Calculated values of formation energy and density of states near the Fermi level for crystals that contain nickel

I computed the formation energy and density of states near the Fermi level of 8 crystals that contain nickel at the PBEsol level with VASP, and the table below summarizes the values.

```
crystal      structure  formation energy (eV/atom)  DOS within 0.2 eV of the Fermi level (states/eV per atom)
FeNi3             Pmmm                       −0.05                                                        1.0
NiCu2Ag3Sb2        R3m                        0.10                                                        0.2
NiPtRu2             Cm                        0.05                                                        1.1
Al2CoNi         Pmc2_1                       −0.48                                                        0.6
GaNi2As         Pmc2_1                       −0.38                                                        0.3
HfNi              Cmcm                       −0.53                                                        0.6
NiAsTe            Immm                       −0.04                                                        0.6
Co3Ni            P-6m2                        0.00                                                        1.0
```

The formation energies show no clear dependence on the densities of states near the Fermi level in this table. In this set, the density of states near the Fermi level is highest for NiPtRu2 and lowest for NiCu2Ag3Sb2.